### Band gaps of crystals of space group P4/mmm that contain bromine

The workflow computed band gaps for 6 crystals of space group P4/mmm that contain bromine. It used WC as the method and GPAW 26.7.0 as the program. The results are collected in the following table. The structures used here come from a prior relaxation with PBE. The column for mean atomic mass does not come from the calculations. It is derived from the formula of each crystal.

```
crystal  band gap (eV)  mean atomic mass (u)
LiTlBr2           1.75                 92.78
NaLiBr2           2.81                 47.43
CsLiBr2           2.66                 74.91
K2BrCl            4.57                 48.39
KLiBr2            2.87                 51.46
LiInBr2           1.11                 70.39
```

Crystals with a larger band gap mostly have a lower mean atomic mass. Compare LiTlBr2 with LiInBr2. The band gap is 1.75 eV for LiTlBr2 and 1.11 eV for LiInBr2, so it is larger for LiTlBr2. The mean atomic mass is 92.78 u for LiTlBr2 and 70.39 u for LiInBr2, which is higher for LiTlBr2. The band gap ranges from 1.11 eV for LiInBr2 to 4.57 eV for K2BrCl.